Calculations with PBE in VASP were carried out for 8 single layers. The table lists the resulting net spin moment per atom, ionisation energy and electron affinity.

| crystal | net moment per atom (μB) | ionisation energy (eV) | electron affinity (eV) |
|---|---|---|---|
| CrBrO | 1.0 | 5.356 | 4.804 |
| MnI2 | 1.7 | 5.502 | 4.329 |
| V2WMoO10 | 0.1 | 5.665 | 5.438 |
| MnF2 | 1.7 | 5.803 | 3.459 |
| CrBr3 | 0.8 | 6.303 | 4.760 |
| GdLuBr6 | 0.9 | 7.509 | 5.202 |
| GdYBr6 | 0.9 | 7.549 | 5.207 |
| LaGdBr6 | 0.9 | 7.622 | 5.198 |

A larger net spin moment per atom mostly went together with a smaller electron affinity. Against the tendency, GdLuBr6 shows a larger net spin moment per atom than CrBr3 (0.9 μB vs. 0.8 μB), while its electron affinity is larger (5.202 eV vs. 4.760 eV).